# Computed band gap on the k-point mesh, volume per atom, formation energy and maximum atomic spin moment of crystals that contain cobalt

Here 6 crystals that contain cobalt are listed with band gap on the k-point mesh, volume per atom, formation energy and maximum atomic spin moment. These values were calculated in VASP with PBE+U. A gap below 0.1 eV counts as zero.

| crystal | structure | gap on the k-point mesh (eV) | volume per atom (Å³) | formation energy (eV/atom) | max. spin moment of an atom (μB) |
|---|---|---|---|---|---|
| MgNbCoO4 | P4_122 | 0.12 | 11.6 | −2.48 | 2.6 |
| CoCu5O4 | Aea2 | 0.00 | 12.5 | −0.68 | 2.6 |
| SrCo2B2O7 | C2 | 1.72 | 14.9 | −2.32 | 3.0 |
| CaLi2CoF7 | Ima2 | 1.73 | 12.2 | −3.08 | 3.3 |
| V2Mn2Co2O9 | P-3c1 | 0.79 | 10.8 | −2.00 | 4.5 |
| Eu2YCo13C2 | P6/mmm | 0.00 | 13.0 | 0.00 | 6.7 |

The table shows a tendency. As the band gap on the k-point mesh grows, the formation energy mostly falls. One exception is SrCo2B2O7. Its band gap on the k-point mesh of 1.72 eV exceeds the 0.12 eV of MgNbCoO4. Its formation energy, −2.32 eV/atom, is nevertheless higher than the −2.48 eV/atom of MgNbCoO4. The formation energy ranges from −3.08 eV/atom for CaLi2CoF7 to 0.00 eV/atom for Eu2YCo13C2.